# Comparing work function and density of states near the Fermi level in films with (010) faces

Let me start with what is in the table: 16 films with (010) faces and their work function and density of states near the Fermi level, each value from a CP2K 2026.2 calculation with PBE.

| crystal | crystal structure | film | work function (eV) | DOS within 0.2 eV of the Fermi level (states/eV per atom) |
|---|---|---|---|---|
| Ti2TaC3(010) | Immm | 6.6 Å | 4.0 | 0.216 |
| Hf2TiCN2(010) | Imm2 | 9.0 Å | 2.9 | 0.267 |
| NiPtSi2(010) | Pmn2_1 | 10.7 Å | 4.8 | 0.346 |
| ZnGa4PtSi4(010) | – | 12 Å, Si at the surface | 4.6 | 0.381 |
| ZnAl4Ga4Pt(010) | – | 12 Å, Al at the surface | 4.1 | 0.389 |
| ZrHfSi2(010) | P2_1/m | 5.7 Å | 3.8 | 0.397 |
| CoPdSi2(010) | P2_1/m | 9.9 Å | 4.6 | 0.400 |
| Co2CuPdSi4(010) | – | 12 Å, Pd at the surface | 4.3 | 0.420 |
| Pd2SiGe(010) | Pmc2_1 | 12.5 Å | 4.3 | 0.429 |
| PtGe2(010) | Pnnm | 15.5 Å | 4.6 | 0.454 |
| TaWO4(010) | Cmmm | 3.6 Å | 5.2 | 0.463 |
| NbWO4(010) | Cmmm | 7.1 Å | 5.5 | 0.472 |
| VW2N3(010) | Amm2 | 8.5 Å | 4.5 | 0.489 |
| WMoSi2Ge2(010) | Cm | 9.8 Å | 4.7 | 0.577 |
| NbTe2(010) | C2/m | 5.4 Å | 5.1 | 0.723 |
| RhRu3(010) | Pmmn | 6.5 Å | 5.2 | 1.376 |

On the whole, work function and density of states near the Fermi level go up together, in the sense that crystals whose work function is larger mostly have a higher density of states near the Fermi level. Not every pair fits. With 4.8 eV, NiPtSi2(010) has a larger work function than Pd2SiGe(010) (4.3 eV), and still its density of states near the Fermi level of 0.346 states/eV per atom is lower than that of Pd2SiGe(010), 0.429 states/eV per atom. If we take just the 4 crystals that contain tungsten, their work function averages 5.0 eV, against 4.4 eV for the other crystals.